For 12 crystals of space group P-42m, the minimum direct gap, effective electron mass and formation energy were calculated with PBEsol using VASP, and the results are given below.

| crystal | minimum direct gap (eV) | electron mass (mₑ) | formation energy (eV/atom) |
|---|---|---|---|
| ZrHf2SiO8 | 3.932 | 1.8 | -3.43 |
| Li8SO3 | 2.636 | 0.5 | -1.46 |
| Y2ScAlN4 | 0.850 | 0.3 | -1.46 |
| Y6AlInN8 | 0.630 | 0.3 | -1.29 |
| Mg5Cd3S8 | 2.293 | 0.2 | -1.12 |
| ScAlGa2N4 | 2.885 | 0.3 | -1.05 |
| Mg4Te2SeS | 1.769 | 0.2 | -1.03 |
| Na2HgI4 | 1.939 | 0.4 | -0.96 |
| Sc3In5N8 | 1.181 | 0.3 | -0.65 |
| YGa2InN4 | 1.333 | 0.2 | -0.60 |
| Zn4Te2SeS | 0.898 | 0.1 | -0.53 |
| Cu2HgI4 | 0.371 | 0.2 | -0.38 |

At -0.38 eV/atom, Cu2HgI4 showed the highest formation energy of the table. ZrHf2SiO8 showed the lowest formation energy, at -3.43 eV/atom. Crystals with a larger effective electron mass mostly had a lower formation energy. Sc3In5N8 and Mg5Cd3S8 did not follow this tendency. Sc3In5N8 had the larger effective electron mass of the two (0.3 mₑ against 0.2 mₑ), but its formation energy of -0.65 eV/atom was higher than the -1.12 eV/atom of Mg5Cd3S8.